Calculated gap between filled and empty levels and maximum atomic spin moment for silicon vacancies

The table lists 9 silicon vacancies with their gap between filled and empty levels and maximum atomic spin moment. I calculated all values with HSE06 in VASP. I used structures that had already been relaxed with PBEsol.

| crystal | crystal structure | defect | gap between filled and empty levels (eV) | max. spin moment of an atom (μB) |
|---|---|---|---|---|
| TiSiO4 | Cmmm | Si vacancy, cell of 23 atoms | 0.779 | 0.957 |
| SiO2 | P2_1 | Si vacancy (site 1 of 2), cell of 35 atoms | 2.949 | 0.826 |
| ZrHfSi2O8 | I-4 | Si vacancy (site 2 of 2), cell of 23 atoms | 2.620 | 0.693 |
| SnSiO4 | P-42_1m | Si vacancy, cell of 23 atoms | 0.320 | 0.675 |
| Si2GeSn3N8 | Pm | Si vacancy (site 2 of 2), cell of 27 atoms | 0.148 | 0.652 |
| Si3N4 | I-43d | Si vacancy, cell of 27 atoms | 1.404 | 0.521 |
| SiSn3C4 | P-43m | Si vacancy, cell of 31 atoms | 0.188 | 0.398 |
| ZrSiC2 | R3m | Si vacancy, cell of 27 atoms | 0.000 | 0.269 |
| Si5SnC6 | P3m1 | Si vacancy (site 3 of 5), cell of 47 atoms | 0.051 | 0.177 |

For maximum atomic spin moment, the range runs from 0.177 μB for the Si vacancy in Si5SnC6 up to 0.957 μB for the Si vacancy in TiSiO4. Where the gap between filled and empty levels is larger, the maximum atomic spin moment is usually larger too. I note an exception in the Si vacancy in ZrHfSi2O8 and the Si vacancy in TiSiO4. The gap between filled and empty levels is 2.620 eV for the Si vacancy in ZrHfSi2O8 and 0.779 eV for the Si vacancy in TiSiO4, and the maximum atomic spin moment is 0.693 μB and 0.957 μB, so the maximum atomic spin moment of the Si vacancy in ZrHfSi2O8 is smaller. Averaged over the 3 crystals that contain carbon, the maximum atomic spin moment is 0.281 μB, against 0.721 μB for the rest.